### Point defects in crystals that contain selenium: maximum shift of a host atom, outward shift of the neighbours, gap between filled and empty levels and defect formation energy

We tabulate the maximum shift of a host atom, outward shift of the neighbours, gap between filled and empty levels and defect formation energy for 7 point defects in crystals that contain selenium. Every entry was calculated. The method is r2SCAN+rVV10, and the program is the unnamed code.

```json
[
  {"crystal": "Sn2SeS", "crystal structure": "Pmn2_1", "defect": "S-on-Se antisite, cell of 32 atoms", "max. shift of a host atom (Å)": 0.087, "mean outward shift of neighbours (Å)": -0.081, "gap between filled and empty levels (eV)": 0.95, "defect formation energy (eV)": -0.204},
  {"crystal": "Ge3SnSe3S", "crystal structure": "Pm", "defect": "Ge vacancy (next to 1 S and 2 Se), cell of 31 atoms", "max. shift of a host atom (Å)": 0.209, "mean outward shift of neighbours (Å)": -0.035, "gap between filled and empty levels (eV)": 0.00, "defect formation energy (eV)": 1.446},
  {"crystal": "MgSn2Pb2Se5", "crystal structure": "Imm2", "defect": "Se-on-Pb antisite (site 2 of 2), cell of 30 atoms", "max. shift of a host atom (Å)": 0.402, "mean outward shift of neighbours (Å)": 0.050, "gap between filled and empty levels (eV)": 0.35, "defect formation energy (eV)": 2.142},
  {"crystal": "GaIn3Se4", "crystal structure": "P3m1", "defect": "Ga vacancy, cell of 31 atoms", "max. shift of a host atom (Å)": 1.146, "mean outward shift of neighbours (Å)": -0.516, "gap between filled and empty levels (eV)": 0.00, "defect formation energy (eV)": 2.386},
  {"crystal": "GeSnSeS", "crystal structure": "Pm", "defect": "S vacancy (next to 1 Ge and 2 Sn), cell of 31 atoms", "max. shift of a host atom (Å)": 0.371, "mean outward shift of neighbours (Å)": -0.331, "gap between filled and empty levels (eV)": 0.55, "defect formation energy (eV)": 2.604},
  {"crystal": "WMoTe2Se2", "crystal structure": "P3m1", "defect": "Se-on-W antisite (next to 6 Se), cell of 48 atoms", "max. shift of a host atom (Å)": 0.167, "mean outward shift of neighbours (Å)": 0.109, "gap between filled and empty levels (eV)": 0.14, "defect formation energy (eV)": 4.182},
  {"crystal": "Mo2Te3Se", "crystal structure": "P3m1", "defect": "Se-on-Mo antisite (next to 3 Se and 3 Te), cell of 24 atoms", "max. shift of a host atom (Å)": 0.081, "mean outward shift of neighbours (Å)": 0.052, "gap between filled and empty levels (eV)": 0.02, "defect formation energy (eV)": 4.792}
]
```

Consider the 4 crystals that contain tin. On average their gap between filled and empty levels is 0.46 eV. The other crystals average 0.05 eV. The maximum shift of a host atom does not follow the gap between filled and empty levels in any clear way here. The defects are neutral. Their energies are for atoms exchanged with the pure elements.